Table of minimum optical phonon frequency, bulk modulus, Young's modulus and maximum zone-centre phonon frequency without LO shift for crystals of space group Fm-3m

Calculations with PBEsol, performed in SIESTA 5.4.2, provide the minimum optical phonon frequency, bulk modulus, Young's modulus and maximum zone-centre phonon frequency without LO shift of the 14 crystals of space group Fm-3m tabulated below.

\begin{tabular}{lrrrr}
\hline
crystal & min. optical phonon at Γ (cm⁻¹) & bulk modulus (GPa) & Young's modulus (GPa) & max. phonon at Γ, no LO shift (cm⁻¹) \\
\hline
Li3Pb & 205 & 27.40 & 48 & 360.26 \\
BaSrTa2O6 & 95 & 199.81 & 253 & 764.50 \\
K2PdF6 & 69 & 20.83 & 28 & 611.42 \\
BaGe2PbO6 & 66 & 154.64 & 275 & 693.22 \\
Cs2SnF6 & 64 & 20.37 & 21 & 532.26 \\
Na6Se2ClO8F & 60 & 39.88 & 59 & 776.23 \\
Tl2SnF6 & 43 & 27.49 & 20 & 533.67 \\
Ba2TiPbO6 & -54 & 149.45 & 224 & 740.14 \\
Ba2YBiO6 & -124 & 122.87 & 185 & 710.66 \\
TiSnPb2O6 & -131 & 171.95 & 200 & 794.51 \\
SrHf2PbO6 & -155 & 182.00 & 258 & 867.80 \\
SrZr2PbO6 & -176 & 168.73 & 232 & 847.78 \\
Ca2TaAlO6 & -187 & 191.96 & 295 & 919.80 \\
Cs2TaNbO6 & -265 & 190.91 & 312 & 772.40 \\
\hline
\end{tabular}

As a rule, though not without exceptions, a higher bulk modulus is accompanied by a higher Young's modulus. Against this tendency, BaSrTa2O6 has a higher bulk modulus than BaGe2PbO6 (199.81 GPa and 154.64 GPa) but a lower Young's modulus (253 GPa and 275 GPa). Of all crystals listed, Cs2TaNbO6 shows the highest Young's modulus (312 GPa). At the other end of the range stands Tl2SnF6, with 20 GPa. Averaged over the 10 crystals that contain oxygen, the Young's modulus is 229 GPa. The average for the other crystals is 29 GPa. The phonon frequencies are listed in the table, where imaginary values are reported as negative numbers. Any such value implies that the structure is unstable in this configuration.